Computed minimum direct gap, electron affinity and ionisation energy of films with (110) faces that contain sulfur

We computed minimum direct gap, electron affinity and ionisation energy with r2SCAN in GPAW 26.7.0 for 7 films with (110) faces that contain sulfur, and the table gives the results. The structures used here had already been relaxed with PBEsol.

| crystal | crystal structure | film | minimum direct gap (eV) | electron affinity (eV) | ionisation energy (eV) |
|---|---|---|---|---|---|
| Ti3Sn3Se2S10(110) | – | 8 Å, Se at the surface | 0.79 | 5.5 | 6.3 |
| Hf3Sn3Te2S10(110) | – | 8 Å, Te at the surface | 0.52 | 5.3 | 5.8 |
| Cd2TeS(110) | – | 9 Å, S at the surface | 1.43 | 4.3 | 5.7 |
| TiSnS4(110) | – | 8 Å, S at the surface | 0.86 | 5.5 | 6.3 |
| HfSnS4(110) | – | 8 Å, S at the surface | 1.22 | 5.2 | 6.4 |
| HgS(110) | zinc blende | 10.4 Å | 0.83 | 4.9 | 5.7 |
| AgGaS2(110) | I-42d | 10.0 Å | 2.12 | 4.1 | 6.2 |

As a rule, crystals with a larger electron affinity here have a smaller minimum direct gap, though not every pair follows it. The tendency does not hold for TiSnS4(110) and Hf3Sn3Te2S10(110). The electron affinity is 5.5 eV for TiSnS4(110) and 5.3 eV for Hf3Sn3Te2S10(110), while the minimum direct gap is 0.86 eV and 0.52 eV respectively, so the minimum direct gap of TiSnS4(110) is larger. At one end of the minimum direct gap range we find AgGaS2(110) with 2.12 eV, and at the other end Hf3Sn3Te2S10(110) with 0.52 eV.